The net spin moment per atom, density of states near the Fermi level and degree of spin polarisation near the Fermi level of 10 crystals that contain copper were calculated with PBEsol, using Quantum ESPRESSO, and are collected in the table.

| crystal | net moment per atom (μB) | DOS within 0.2 eV of the Fermi level (states/eV per atom) | degree of spin polarisation (%) |
|---|---|---|---|
| MnNi2Cu2 (I4/mmm) | 0.792 | 1.2 | 49.40 |
| Co2Cu3 (Immm) | 0.673 | 1.0 | 68.16 |
| CrFeNiCu (P4mm) | 0.610 | 1.0 | 21.12 |
| FeCuBr4 (Cmmm) | 0.724 | 0.7 | 18.34 |
| MnCuP (P-62m) | 0.517 | 0.7 | 37.38 |
| CoCu3Ag (I4mm) | 0.333 | 0.7 | 59.83 |
| Fe2CoCuB4 (Imm2) | 0.190 | 0.5 | 40.87 |
| MnCu5 (Cmmm) | 0.637 | 0.4 | 36.52 |
| In2CoCu (P4/mmm) | 0.159 | 0.4 | 18.25 |
| ZnCuSi2O6 (R3) | 0.100 | 0.3 | 99.77 |

Crystals with a larger net spin moment per atom tend to have a higher density of states near the Fermi level. MnCu5 and CoCu3Ag depart from this tendency. MnCu5 has the larger net spin moment per atom (0.637 μB against 0.333 μB), yet its density of states near the Fermi level (0.4 states/eV per atom) is lower than that of CoCu3Ag (0.7 states/eV per atom). The smallest net spin moment per atom in the table is that of ZnCuSi2O6 (0.100 μB), and the largest net spin moment per atom is that of MnNi2Cu2 (0.792 μB).